**Calculated surface energy and mean nearest-neighbour distance for a set of films with (111) faces**

Calculations with UPET 0.3.1 at the PET-OMat-S level supply the surface energy and mean nearest-neighbour distance of the 18 films with (111) faces assembled in the table.

```
crystal       crystal structure    film  surface energy (J/m²)  mean nearest-neighbour distance (Å)
Mo(111)                     bcc   7.3 Å                  3.067                                 2.58
Fe(111)                     bcc   7.4 Å                  2.768                                 2.38
Co(111)                     fcc  10.2 Å                  2.065                                 2.45
Ni(111)                     fcc   6.0 Å                  2.059                                 2.46
Fe3Pt(111)           Cu3Au type   4.2 Å                  1.928                                 2.54
Ti3Ag(111)           Cu3Au type   9.5 Å                  1.582                                 2.82
YB6(111)                  Pm-3m  11.7 Å                  1.434                                 1.80
Cu(111)                     fcc  16.5 Å                  1.422                                 2.55
CoSi2(111)             fluorite   9.3 Å                  1.284                                 2.30
Pd(111)                     fcc  15.7 Å                  1.267                                 2.78
AuPd3(111)           Cu3Au type   9.1 Å                  1.199                                 2.81
Al2Pt(111)         antifluorite  17.0 Å                  1.055                                 2.55
CeAl3(111)           Cu3Au type   5.0 Å                  0.926                                 2.87
Mg2Ge(111)         antifluorite   3.7 Å                  0.572                                 2.73
Li2Se(111)         antifluorite  17.2 Å                  0.278                                 2.58
Sn(111)                     fcc  11.2 Å                  0.247                                 3.28
Cs2SnI6(111)              Fm-3m  13.9 Å                  0.024                                 3.18
Cs2ZrI6(111)              Fm-3m  20.0 Å                  0.023                                 3.17
```

At one end of the range of mean nearest-neighbour distances stands Sn(111) with 3.28 Å, at the other YB6(111) with 1.80 Å. Taken together, the entries show the surface energy falling as the mean nearest-neighbour distance grows in most cases, so that a larger mean nearest-neighbour distance mostly goes with a lower surface energy.

A counterexample is provided by Mo(111), whose mean nearest-neighbour distance is larger than that of CoSi2(111) (2.58 Å against 2.30 Å) while its surface energy is higher (3.067 J/m² against 1.284 J/m²). A further exception is found in Ti3Ag(111) and Al2Pt(111): Ti3Ag(111) has the larger mean nearest-neighbour distance (2.82 Å against 2.55 Å), yet its surface energy of 1.582 J/m² is higher than the 1.055 J/m² of Al2Pt(111).